Effective hole mass, effective electron mass and band gap for a set of crystals that contain nitrogen

For 13 crystals that contain nitrogen, the table gives the effective hole mass, effective electron mass and band gap. These are calculated values, obtained with AM05 in SIESTA 5.4.2. The geometries used here come from an earlier relaxation with PBE, not with the method that produced the tabulated values. The mean atomic mass column is derived from the formula and is not a computed property.

\begin{tabular}{lrrrrr}
\hline
crystal & structure & hole mass (mₑ) & mean atomic mass (u) & electron mass (mₑ) & band gap (eV) \\
\hline
Sc6InN7 & Immm & 0.4 & 34.47 & 0.3 & 0.3 \\
AlGa2In3N6 & Cm & 0.2 & 49.58 & 0.1 & 0.6 \\
YInN2 & P4/nmm & 0.7 & 57.94 & 0.3 & 0.6 \\
AlGa2In2N5 & C222\_1 & 0.3 & 46.61 & 0.1 & 0.8 \\
AlGaInN3 & P3m1 & 0.5 & 42.26 & 0.1 & 0.9 \\
YSc2InN4 & Pmm2 & 0.4 & 43.71 & 0.3 & 0.9 \\
ScAlInN3 & P3m1 & 0.6 & 38.13 & 0.5 & 0.9 \\
Y2Sc3AlN6 & P3m1 & 0.5 & 35.31 & 0.9 & 1.4 \\
Sc3AlIn2N6 & P3m1 & 0.9 & 39.63 & 0.3 & 1.6 \\
Y3Al2BN6 & P3m1 & 2.4 & 34.63 & 0.3 & 1.7 \\
Sc3AlGa2N6 & Cm & 0.8 & 32.11 & 0.3 & 2.4 \\
GaAlN2 & P3m1 & 0.6 & 31.18 & 0.2 & 2.7 \\
Sc3Al2BN6 & P3m1 & 1.8 & 23.64 & 0.7 & 2.7 \\
\hline
\end{tabular}

A similar mean atomic mass does not guarantee a similar band gap. Compare Sc6InN7 (34.47 u, 0.3 eV) with Y3Al2BN6 (34.63 u, 1.7 eV). There is a general tendency for a higher mean atomic mass to go with a smaller band gap. Do not expect it to hold for every pair. A case that breaks the pattern is AlGaInN3. Its mean atomic mass of 42.26 u is higher than the 34.47 u of Sc6InN7, and yet its band gap, at 0.9 eV, is larger than the 0.3 eV of Sc6InN7. The 8 crystals that contain indium have a mean band gap of 0.8 eV. The others average 2.2 eV.